Computed maximum gap near the Fermi level, outward shift of the neighbours and maximum shift of a host atom of point defects in crystals that contain oxygen

Below are the maximum gap near the Fermi level, outward shift of the neighbours and maximum shift of a host atom of 7 point defects in crystals that contain oxygen. None of these numbers are measured. They come from PBEsol calculations done in VASP 6.6.1.

| crystal | crystal structure | defect | max. gap near the Fermi level (eV) | mean outward shift of neighbours (Å) | max. shift of a host atom (Å) |
|---|---|---|---|---|---|
| SiO2 | I4_1/amd | Si vacancy, cell of 29 atoms | 5.6 | 0.1 | 0.31 |
| LuScTa2O8 | P2 | Sc-on-Ta antisite (site 2 of 2), cell of 24 atoms | 4.2 | 0.1 | 0.12 |
| Ba2HfTiO6 | Fm-3m | Hf-on-Ti antisite, cell of 40 atoms | 2.5 | 0.1 | 0.06 |
| Zr3HfO8 | P-4m2 | Zr-on-Hf antisite, cell of 48 atoms | 4.1 | 0.0 | 0.02 |
| ScGa2InO6 | P3m1 | O vacancy (next to 4 Ga), cell of 29 atoms | 1.0 | 0.0 | 0.35 |
| SnSiO4 | Cmmm | O vacancy (3-fold site), +0.8% biaxial strain in the (001) plane, cell of 23 atoms | 2.2 | -0.1 | 0.23 |
| ZrHf2TiO8 | P-42m | O vacancy (4-fold site), cell of 23 atoms | 2.4 | -0.1 | 0.14 |

Crystals with a larger maximum gap near the Fermi level tend to have a larger outward shift of the neighbours as well, though this is a tendency rather than a strict rule. The O vacancy in ZrHf2TiO8 and the O vacancy in ScGa2InO6 are a case where the trend breaks. Although the O vacancy in ZrHf2TiO8 has the larger maximum gap near the Fermi level, at 2.4 eV versus 1.0 eV, its outward shift of the neighbours is smaller, at -0.1 Å versus 0.0 Å. The maximum gap near the Fermi level is largest for the Si vacancy in SiO2, with 5.6 eV, and smallest for the O vacancy in ScGa2InO6, with 1.0 eV.